Films that contain titanium compared by ionisation energy, band gap and electron affinity

Each row is one of 15 films that contain titanium. The columns give ionisation energy, band gap and electron affinity. Every value was calculated with PBEsol, using VASP. The geometries are PBE-relaxed.

| crystal | crystal structure | film | ionisation energy (eV) | band gap (eV) | electron affinity (eV) |
|---|---|---|---|---|---|
| ZrTiO4(100) | Pmn2_1 | 7.9 Å | 7.37 | 3.7 | 3.653 |
| KLaTi2O6(100) | I-42m | 11.1 Å | 6.03 | 2.3 | 3.704 |
| TiBrCl(100) | P4/nmm | 6.9 Å | 4.01 | 0.4 | 3.598 |
| TiC(110) | zinc blende | 10.0 Å | 3.67 | 0.2 | 3.432 |
| Ti3S2O4(001) | – | 7 Å, S at the surface | 6.90 | 1.1 | 5.851 |
| TiO2(010) | Pbca | 9.3 Å | 7.92 | 2.6 | 5.348 |
| TiSiO4(100) | Cmmm | 12.6 Å | 7.60 | 1.3 | 6.285 |
| HfTi2Si3C6(010) | Cm | 14.5 Å | 4.25 | 0.5 | 3.755 |
| TiSiC2(11-20) | P6_3mc | 8.0 Å | 4.37 | 0.9 | 3.497 |
| KTiS2(11-20) | R-3m | 3.7 Å | 3.38 | 0.2 | 3.145 |
| Mg2Ti3O8(100) | C2/m | 14.6 Å | 5.83 | 2.6 | 3.271 |
| Ti3Se2O4(001) | – | 7 Å, Se at the surface | 6.20 | 0.6 | 5.595 |
| SrTiO3(100) | I4/mcm | 11.1 Å | 6.22 | 2.5 | 3.760 |
| CaTiTeO2(11-20) | P3m1 | 5.5 Å | 4.38 | 0.8 | 3.611 |
| MgTi2O5(001) | Cmcm | 15.2 Å | 6.16 | 2.1 | 4.061 |

TiO2(010) has the highest ionisation energy in the table: 7.92 eV. KTiS2(11-20) has the lowest: 3.38 eV. The ionisation energy and the electron affinity tend to rise together. Crystals with a higher ionisation energy mostly have a larger electron affinity. Compare ZrTiO4(100) with MgTi2O5(001). The ionisation energy of ZrTiO4(100) is higher, at 7.37 eV against 6.16 eV. The electron affinity of ZrTiO4(100) is smaller, at 3.653 eV against 4.061 eV. This breaks the trend. Mg2Ti3O8(100) and TiBrCl(100) form another exception. Mg2Ti3O8(100) has the higher ionisation energy, at 5.83 eV against 4.01 eV. Yet its electron affinity is smaller, at 3.271 eV against 3.598 eV. A mean ionisation energy of 6.46 eV holds for the 10 crystals that contain oxygen. The remaining ones average 3.94 eV. Ti3Se2O4(001) and MgTi2O5(001) have nearly the same ionisation energy: 6.20 eV and 6.16 eV. Their electron affinities differ clearly: 5.595 eV and 4.061 eV.